All entries are calculated values: the mean nearest-neighbour distance and band gap of 12 films with (110) faces, computed with r2SCAN using VASP.

| crystal | crystal structure | film | mean nearest-neighbour distance (Å) | band gap (eV) |
|---|---|---|---|---|
| ZrHfSi2(110) | P4/mmm | 13.3 Å | 2.65 | 0.0 |
| TiCoBi(110) | half-Heusler | 4.2 Å | 2.29 | 0.2 |
| CaB6(110) | Pm-3m | 14.6 Å | 1.86 | 0.0 |
| ScAg(110) | CsCl type | 7.2 Å | 2.88 | 0.0 |
| Rb2SiF6(110) | Fm-3m | 11.9 Å | 1.97 | 7.7 |
| GaSb(110) | zinc blende | 13.0 Å | 2.65 | 0.6 |
| PtRu(110) | P4/mmm | 5.7 Å | 2.66 | 0.0 |
| GaN(110) | rock salt | 13.4 Å | 2.05 | 0.3 |
| RbNaF2(110) | P4/mmm | 5.3 Å | 2.41 | 5.2 |
| WB(110) | I4_1/amd | 6.6 Å | 2.01 | 0.0 |
| RhO2(110) | rutile | 9.5 Å | 1.94 | 0.0 |
| Al3NiCuPt(110) | P4mm | 4.2 Å | 2.48 | 0.0 |

The band gap shows no systematic dependence on the mean nearest-neighbour distance for these crystals. Rb2SiF6(110) and RhO2(110) have nearly the same mean nearest-neighbour distance (1.97 Å and 1.94 Å) but clearly different band gaps (7.7 eV and 0.0 eV).